We used GPAW 26.7.0 with SCAN to calculate the band gaps of 10 crystals of space group Pmm2 that contain oxygen. The table shows what came out. The structures used here were not relaxed with the same method. They had been relaxed with PBEsol first. Unlike the other columns, the mean atomic mass needs no calculation. The formula gives it.

```
crystal     mean atomic mass (u)  band gap (eV)
Zr2HfNbO8                   48.5           0.00
NaLiCdSiO4                  29.3           0.78
Na2CdSiO4                   31.3           1.16
Li2CdSiO4                   27.3           2.10
BaTi2PbO6                   53.6           2.46
RbLiTa2O6                   55.0           2.59
TiSnPb2O6                   67.7           2.69
BaSrHfTiO6                  54.7           3.00
BaZr2PbO6                   62.3           3.89
BaHf2PbO6                   79.8           3.94
```

A rough rule holds in this set. A higher mean atomic mass tends to come with a larger band gap. Treat it as a tendency only. Not every pair follows the trend. For Zr2HfNbO8 the mean atomic mass is 48.5 u and the band gap is 0.00 eV. For Li2CdSiO4 they are 27.3 u and 2.10 eV. So Zr2HfNbO8 has the higher mean atomic mass, but its band gap is smaller. Look at the 4 crystals that contain barium. On average their band gap is 3.32 eV. For all the others it is 1.55 eV. In the series BaTi2PbO6 2.46 eV, BaZr2PbO6 3.89 eV, BaHf2PbO6 3.94 eV, one element moves down its group. With each step the band gap gets larger. In this set, BaHf2PbO6 has the largest band gap: 3.94 eV. Zr2HfNbO8 lies at the other end, with 0.00 eV.